Oxygen vacancies in crystals that contain oxygen and their defect formation energy and outward shift of the neighbours

Calculations with MACE-MPA-0, run in MACE, provide the defect formation energy and outward shift of the neighbours of the 10 oxygen vacancies in crystals that contain oxygen listed below.

| crystal | crystal structure | defect | defect formation energy (eV) | mean outward shift of neighbours (Å) |
|---|---|---|---|---|
| Sc4S3O3 | R32 | O vacancy, cell of 29 atoms | 6.04 | 0.25 |
| InBO3 | R-3c | O vacancy, cell of 39 atoms | 5.91 | 0.41 |
| ZnBeO2 | P3m1 | O vacancy (next to 3 Be and 1 Zn), cell of 35 atoms | 5.66 | 0.19 |
| ScAlO3 | R-3 | O vacancy, cell of 39 atoms | 6.39 | 0.15 |
| Sr2TiNbO6 | P4/mmm | O vacancy (next to 2 Ti), cell of 29 atoms | 5.70 | 0.09 |
| ZnO | zinc blende | O vacancy, cell of 31 atoms | 4.26 | -0.25 |
| AlGaIn2O6 | P-6m2 | O vacancy (next to 3 Ga), cell of 29 atoms | 4.62 | -0.10 |
| ScAl3O6 | R3 | O vacancy (site 1 of 2), cell of 39 atoms | 7.29 | 0.12 |
| Sr2ZrTiO6 | I4/m | O vacancy (6-fold site), cell of 29 atoms | 5.65 | 0.10 |
| CaSO4 | Cmcm | O vacancy (site 1 of 2), cell of 47 atoms | 3.08 | -0.16 |

The extremes of the outward shift of the neighbours in this set are the O vacancy in InBO3, at 0.41 Å, and the O vacancy in ZnO, at -0.25 Å, the former being the largest and the latter the smallest. A higher defect formation energy is usually accompanied by a larger outward shift of the neighbours in this table. Not every crystal fits. The O vacancy in ScAl3O6 has a higher defect formation energy than the O vacancy in InBO3 (7.29 eV against 5.91 eV), but a smaller outward shift of the neighbours (0.12 Å against 0.41 Å). Only neutral defects are treated, and the energies assume that atoms are exchanged with the pure elements.